All values in the following table come from revTPSS calculations in VASP and give the maximum zone-centre phonon frequency without LO shift, formation energy, lattice parameter a and density of 6 crystals with the rock-salt structure.

| crystal | max. phonon at Γ, no LO shift (cm⁻¹) | formation energy (eV/atom) | a (Å) | density (g/cm³) |
|---|---|---|---|---|
| ScN | 327.1 | -2.012 | 4.5150 | 4.3 |
| ZrN | 502.0 | -1.870 | 4.5825 | 7.3 |
| CaO | 304.0 | -3.017 | 4.8273 | 3.3 |
| HfN | 514.5 | -1.864 | 4.5108 | 13.9 |
| MgO | 393.6 | -2.799 | 4.2267 | 3.5 |
| PbS | 77.4 | -0.542 | 5.9452 | 7.6 |

The lattice parameter a and the maximum zone-centre phonon frequency without LO shift broadly move in opposite directions here, with a larger lattice parameter a typically paired with a lower maximum zone-centre phonon frequency without LO shift. One exception to this is ZrN, which has a larger lattice parameter a than ScN (4.5825 Å against 4.5150 Å), yet its maximum zone-centre phonon frequency without LO shift of 502.0 cm⁻¹ is higher than the 327.1 cm⁻¹ of ScN. Of all the crystals in the table, HfN has the highest maximum zone-centre phonon frequency without LO shift at 514.5 cm⁻¹, while PbS has the lowest at 77.4 cm⁻¹.